The table below lists the density, elastic constant C44 and elastic constant C11 of 8 crystals with the fcc structure, all calculated with PBEsol in CP2K 2026.2.

```
crystal  density (g/cm³)  C44 (GPa)  C11 (GPa)
Hf                13.597         72     143.41
Au                19.290         39     204.60
Mn                 8.654        176     411.47
Ir                22.752        293     664.88
Re                21.178        229     590.65
Zr                 6.682         49     114.69
Rh                12.543        217     486.50
Li                 0.555         12      15.83
```

Crystals with a higher density mostly have a higher elastic constant C11 as well. The trend does not hold for Hf and Mn. The density of Hf (13.597 g/cm³) exceeds that of Mn (8.654 g/cm³), while the elastic constant C11 of Hf (143.41 GPa) is lower than the 411.47 GPa of Mn. The density ranges from 0.555 g/cm³ for Li up to 22.752 g/cm³ for Ir.